### Calculated outward shift of the neighbours and maximum shift of a host atom of point defects in crystals that contain oxygen

The table below collects the calculated outward shift of the neighbours and maximum shift of a host atom of 7 point defects in crystals that contain oxygen, obtained with SevenNet-l3i5 in SevenNet 0.13.0.

```
crystal    crystal structure                                                                  defect  mean outward shift of neighbours (Å)  max. shift of a host atom (Å)
MgAlInO4                 R3m                                            In vacancy, cell of 27 atoms                                 0.223                          0.350
MgZnO2                  R-3m  Mg vacancy, +2.4% biaxial strain in the (0001) plane, cell of 27 atoms                                 0.196                          0.198
KNbO3                   Amm2                               O vacancy (5-fold site), cell of 29 atoms                                 0.066                          0.174
Cr2CoO4               spinel                                            Co vacancy, cell of 27 atoms                                 0.048                          0.092
MgTi2MnO6                 R3                                     Ti-on-Mn antisite, cell of 40 atoms                                -0.109                          0.137
SiO2                P4_12_12                                            Si vacancy, cell of 23 atoms                                -0.135                          0.421
CdO              zinc blende                                             O vacancy, cell of 31 atoms                                -0.298                          0.298
```

Here the maximum shift of a host atom and the outward shift of the neighbours appear to vary independently of each other.